## Table of mean nearest-neighbour distance, band gap and density for crystals that contain zinc

We consider 6 crystals that contain zinc. Their mean nearest-neighbour distance, band gap and density were computed in the unnamed code at the r2SCAN+D4 level and are listed below. The mean atomic mass is not a result of the calculations. It follows directly from the formula.

| crystal | structure | mean nearest-neighbour distance (Å) | mean atomic mass (u) | band gap (eV) | density (g/cm³) |
|---|---|---|---|---|---|
| Zn3In2S6 | P3m1 | 2.37 | 56 | 0.325 | 4.375 |
| ZnGaCuS3 | Cm | 2.27 | 49 | 1.013 | 4.359 |
| Zn8TeSe3S4 | Pm | 2.37 | 63 | 1.308 | 4.896 |
| Zn2AlInO5 | P6_3/mmc | 1.94 | 39 | 2.172 | 5.775 |
| Zn2SeS | I-42d | 2.36 | 60 | 2.292 | 4.814 |
| MgZnO2 | P-3m1 | 2.11 | 30 | 2.670 | 5.356 |

At the top of the range lies Zn2AlInO5, with a density of 5.775 g/cm³. At the bottom lies ZnGaCuS3, with 4.359 g/cm³. On the whole, the density is higher where the band gap is larger. This is a tendency, not a law. Not every pair follows this. ZnGaCuS3 has a band gap of 1.013 eV, and Zn3In2S6 one of 0.325 eV. The density of ZnGaCuS3 is lower, however, at 4.359 g/cm³ compared with 4.375 g/cm³.